Table of density of states near the Fermi level, change in volume per atom and distance to the site's neighbours for calcium-doped crystals

The table below gives density of states near the Fermi level, change in volume per atom and distance to the site's neighbours for 12 calcium-doped crystals, all calculated with PBEsol using the unnamed code.

| crystal | crystal structure | defect | DOS within 0.4 eV of the Fermi level (states/eV per atom) | change in volume (%) | mean distance to neighbours (Å) |
|---|---|---|---|---|---|
| Co | fcc | Ca-doped, cell of 27 atoms | 1.1 | 3.8 | 2.591 |
| Mg2Sc6O | Fm-3m | Ca-doped, cell of 36 atoms | 1.2 | 1.9 | 3.257 |
| Pd | fcc | Ca-doped, cell of 27 atoms | 1.6 | 1.7 | 2.775 |
| ScNi2 | cubic Laves | Ca-doped, cell of 24 atoms | 0.8 | 1.4 | 2.909 |
| Mg3Sc2Ru | P4/mmm | Ca-doped, cell of 54 atoms | 0.5 | 1.3 | 3.245 |
| ScN | rock salt | Ca-doped, cell of 54 atoms | 0.1 | 1.0 | 2.337 |
| TaC | rock salt | Ca-doped, cell of 54 atoms | 0.3 | 0.8 | 2.308 |
| YMgAg | P-62m | Ca-doped, cell of 27 atoms | 0.8 | 0.6 | 3.274 |
| SrYCoO4 | I4mm | Ca-doped, cell of 35 atoms | 0.3 | -0.9 | 2.552 |
| Ba2NbFeO6 | P4/mmm | Ca-doped, cell of 30 atoms | 0.2 | -1.5 | 2.809 |
| Sr6TaO8 | Fm-3m | Ca-doped, cell of 30 atoms | 0.3 | -1.5 | 2.457 |
| K2AuBr4 | P4/mmm | Ca-doped, cell of 28 atoms | 0.3 | -2.2 | 3.074 |

Crystals with a higher density of states near the Fermi level mostly have a larger change in volume per atom as well, though not in every case. One case against the trend: for Ca-doped Sr6TaO8 the density of states near the Fermi level is 0.3 states/eV per atom and the change in volume per atom is -1.5 %, for Ca-doped ScN the density of states near the Fermi level is 0.1 states/eV per atom and the change in volume per atom is 1.0 %. The higher density of states near the Fermi level here comes with the smaller change in volume per atom. A further case is Ca-doped Pd compared with Ca-doped Co. Its density of states near the Fermi level is higher (1.6 states/eV per atom versus 1.1 states/eV per atom), and still the change in volume per atom comes out smaller for Ca-doped Pd, at 1.7 % against 3.8 % for Ca-doped Co. Of all entries, Ca-doped Pd has the highest density of states near the Fermi level, at 1.6 states/eV per atom, and Ca-doped ScN has the lowest, at 0.1 states/eV per atom.